### Point defects in crystals that contain platinum compared by change in volume per atom and distance to the site's neighbours

For 10 point defects in crystals that contain platinum we have calculated the change in volume per atom and distance to the site's neighbours with r2SCAN, using the unnamed code, and the results are collected in the following table.

```
crystal,crystal structure,defect,change in volume (%),mean distance to neighbours (Å)
MnPt5P,P4/mmm,"Au-doped, cell of 28 atoms",0.717,2.58
Al2Pt,antifluorite,25% Zn,0.196,2.59
CoPtSiGe,Pm,25% Ga,1.125,2.61
HgPt2Se3,P-3m1,25% Au,1.494,2.65
Ti2TaNi6Pt3,Pmm2,8.33% Cu,0.606,2.66
AlPt3,P4/mbm,12.5% Zn,0.021,2.70
Ti2NiPtSi2,Pmn2_1,"Ag-doped, cell of 24 atoms",0.734,2.73
MnPt8,I4/mmm,"Ni-doped, cell of 27 atoms",-0.856,2.75
Ag3Pt,Cu3Au type,"Ni-doped, cell of 32 atoms",-0.717,2.82
Pt2Sn3,P6_3/mmc,4.17% Ga,-0.941,2.99
```

The distance to the site's neighbours ranges from 2.58 Å for Au-doped MnPt5P up to 2.99 Å for Pt2Sn3 with 4.17% Ga. We can see a general tendency here: where the distance to the site's neighbours is larger, the change in volume per atom is mostly smaller. The tendency does not hold for HgPt2Se3 with 25% Au and Au-doped MnPt5P. With a larger distance to the site's neighbours (2.65 Å against 2.58 Å), HgPt2Se3 with 25% Au still has a larger change in volume per atom (1.494 % against 0.717 %).